## Calculated minimum direct gap and formation energy across crystals that contain calcium

We compute the minimum direct gap and formation energy of 10 crystals that contain calcium with PW91, using GPAW 26.7.0, and collect the results in the table.

```
crystal    structure  minimum direct gap (eV)  formation energy (eV/atom)
SrCaF4          R-3m                    7.052                     -3.9475
CaF2          rutile                    6.841                     -3.9181
CaF2            Pnma                    7.531                     -3.9038
CaF2          Pmc2_1                    6.725                     -3.7730
CaF2          P4/mmm                    5.790                     -3.7155
CaPdF6           R-3                    2.083                     -2.3169
CaMgS2          R-3m                    3.544                     -1.8279
Ca2InAgO4     P4/mmm                    1.788                     -1.7047
CaPdCl6          R-3                    1.184                     -1.1275
CaPdBr6          R-3                    0.754                     -0.9526
```

The formation energy ranges from -3.9475 eV/atom for SrCaF4 to -0.9526 eV/atom for CaPdBr6. Crystals with a higher formation energy mostly have a smaller minimum direct gap.

CaF2 (Pnma) and SrCaF4 run against this tendency: CaF2 (Pnma) has the higher formation energy of the two (-3.9038 eV/atom against -3.9475 eV/atom), yet its minimum direct gap, 7.531 eV, is larger than that of SrCaF4, 7.052 eV. Replacing the element by the next one down its group, as in CaPdF6 -2.3169 eV/atom, CaPdCl6 -1.1275 eV/atom, CaPdBr6 -0.9526 eV/atom, increases the formation energy each time. The 6 crystals that contain fluorine have a mean formation energy of -3.5958 eV/atom, the others one of -1.4032 eV/atom.